We report the formation energies of 20 crystals of space group Cm that contain oxygen, calculated at the PBE level with VASP. Mean atomic masses are taken from the chemical formulas rather than from the calculations.

| crystal | mean atomic mass (u) | formation energy (eV/atom) |
|---|---|---|
| MnZnCd2O4 | 51 | -1.1670 |
| ZrHfTi2O8 | 41 | -3.2662 |
| ZnSiO3 | 28 | -1.9652 |
| BaSrTi2O6 | 42 | -3.1280 |
| LuAlGa2O6 | 44 | -2.5472 |
| La2TaPO8 | 51 | -2.8733 |
| ZrTi3O8 | 30 | -3.1474 |
| MgCuO2 | 30 | -1.4967 |
| GdGa3O6 | 46 | -2.1775 |
| ScAlIn2O6 | 40 | -2.3190 |
| Mg2CdO3 | 35 | -2.0892 |
| Y2VGaO7 | 37 | -2.8684 |
| AlGa3O6 | 33 | -2.1324 |
| Mg2Al3InO8 | 27 | -2.6215 |
| Si4SN4O | 22 | -1.2655 |
| BeCd3O4 | 51 | -1.2707 |
| HfSnS3O | 68 | -1.2087 |
| Al2Cd3SnO8 | 46 | -1.8025 |
| Zn2Al2GaInO8 | 36 | -2.0436 |
| ZrSiSn2O8 | 40 | -2.1250 |

At the two ends of the formation energy range sit MnZnCd2O4, with -1.1670 eV/atom, and ZrHfTi2O8, with -3.2662 eV/atom. Here the formation energy and the mean atomic mass appear largely unrelated.